Below are 12 crystals of space group P4/mmm. For each, the elastic constant C12 and maximum zone-centre phonon frequency without LO shift were calculated. The calculations used MACE-MPA-0 in MACE 0.3.16.

```
crystal    C12 (GPa)  max. phonon at Γ, no LO shift (cm⁻¹)
LiLaIn6         26.9                                 218.1
Ta3Cr5         142.4                                 262.3
Al3Co           64.3                                 276.1
BaRuSO2        165.2                                 295.9
Zr2PC          129.3                                 374.1
MgCu3O4         95.4                                 420.6
Sc2BiBrO4       83.7                                 474.9
KGdCo2O6        82.5                                 495.6
Mn6ZnAlC2       97.7                                 611.0
Mn6SiGeC2       47.7                                 625.6
SrCaRu2O6      146.0                                 679.0
Ba2YNbO6        69.3                                 752.2
```

In maximum zone-centre phonon frequency without LO shift, Ba2YNbO6 leads the table with 752.2 cm⁻¹. LiLaIn6 comes last with 218.1 cm⁻¹. Sorting by the maximum zone-centre phonon frequency without LO shift does not sort the elastic constant C12 in any clear way.